The table below lists the Poisson's ratio, density, lattice parameter a and shear modulus of 6 crystals of space group I-4 that contain oxygen, as calculated with r2SCAN in the unnamed plane-wave code.

```
crystal     Poisson's ratio  density (g/cm³)   a (Å)  shear modulus (GPa)
AlPO4                 0.104              2.2  4.9967                   23
BPO4                  0.118              2.8  4.3516                   66
BeTeO4                0.187              3.7  4.9113                   19
GaPO4                 0.196              3.1  4.9062                   20
BaSrTiSnO6            0.252              6.2  5.6887                  102
ZrHfTiGeO8            0.385              6.8  4.9108                   56
```

The Poisson's ratio and the density are seen to rise together in most cases, so that crystals with a higher Poisson's ratio tend to show a higher density. An exception to this is found in GaPO4 and BeTeO4. The Poisson's ratio of GaPO4 is higher (0.196 against 0.187), yet its density is lower, at 3.1 g/cm³ compared with 3.7 g/cm³.